Below are 12 crystals that contain sulfur with their volume per atom, density and band gap. The values were calculated with LDA, using GPAW. The mean atomic mass is not an output of the calculations but is fixed by the formula.

| crystal | structure | volume per atom (Å³) | mean atomic mass (u) | density (g/cm³) | band gap (eV) |
|---|---|---|---|---|---|
| Al2SeS | P3m1 | 22.263 | 41.25 | 3.1 | 1.146 |
| VCoS4 | Cmmm | 15.331 | 39.69 | 4.3 | 0.000 |
| GaCuS2 | I-42d | 17.983 | 49.35 | 4.6 | 0.822 |
| Zn3TeS2 | P3m1 | 21.041 | 64.64 | 5.1 | 0.278 |
| ZnBeHgS3 | P3m1 | 18.704 | 61.86 | 5.5 | 0.936 |
| Cd6Te2SeS3 | P3m1 | 27.048 | 92.07 | 5.7 | 0.000 |
| TaSnS4 | P-6m2 | 19.324 | 71.32 | 6.1 | 0.000 |
| MgHg2SeS2 | P3m1 | 24.834 | 94.76 | 6.3 | 0.000 |
| CdHgS2 | P3m1 | 24.218 | 94.28 | 6.5 | 0.156 |
| SnPbCS | P3m1 | 22.489 | 92.50 | 6.8 | 0.000 |
| HfS2 | fluorite | 18.967 | 80.87 | 7.1 | 0.000 |
| Bi4Sb4Te10SeS | P1 | 30.565 | 135.50 | 7.4 | 0.173 |

The volume per atom is largest for Bi4Sb4Te10SeS (30.565 Å³) and smallest for VCoS4 (15.331 Å³). As a tendency, a higher mean atomic mass goes with a larger volume per atom. Compare HfS2 with Al2SeS: mean atomic mass 80.87 u against 41.25 u, volume per atom 18.967 Å³ against 22.263 Å³. The mean atomic mass of HfS2 is higher, and still its volume per atom is smaller.